Calculated maximum atomic spin moment, volume per atom, density of states near the Fermi level and formation energy of crystals of two elements

The following table gives calculated values of maximum atomic spin moment, volume per atom, density of states near the Fermi level and formation energy for 6 crystals of two elements. All values were obtained with PBE+D3(BJ) in the unnamed plane-wave code.

```
crystal   structure  max. spin moment of an atom (μB)  volume per atom (Å³)  DOS within 0.2 eV of the Fermi level (states/eV per atom)  formation energy (eV/atom)
FeSe2      P6_3/mmc                              1.87                18.213                                                       0.55                      -0.239
TiCl3           R-3                              0.76                22.538                                                       0.67                      -1.716
TiBr3           R-3                              0.81                26.590                                                       0.72                      -1.435
FeSe2     CdI2 type                              1.41                17.782                                                       0.99                      -0.272
CuCl2     CdI2 type                              0.53                19.697                                                       1.19                      -0.506
AgRu3    Cu3Au type                              0.52                14.285                                                       1.38                       0.610
```

FeSe2 (P6_3/mmc) stands at the upper end of the range, with a maximum atomic spin moment of 1.87 μB, and AgRu3 at the lower end, with 0.52 μB. As a rule, though with some exceptions, the crystals with a higher density of states near the Fermi level are those with a smaller maximum atomic spin moment. One departure concerns FeSe2 (CdI2 type) and TiCl3. With a density of states near the Fermi level of 0.99 states/eV per atom, FeSe2 (CdI2 type) exceeds TiCl3 (0.67 states/eV per atom), while its maximum atomic spin moment, at 1.41 μB, is larger than that of TiCl3, at 0.76 μB.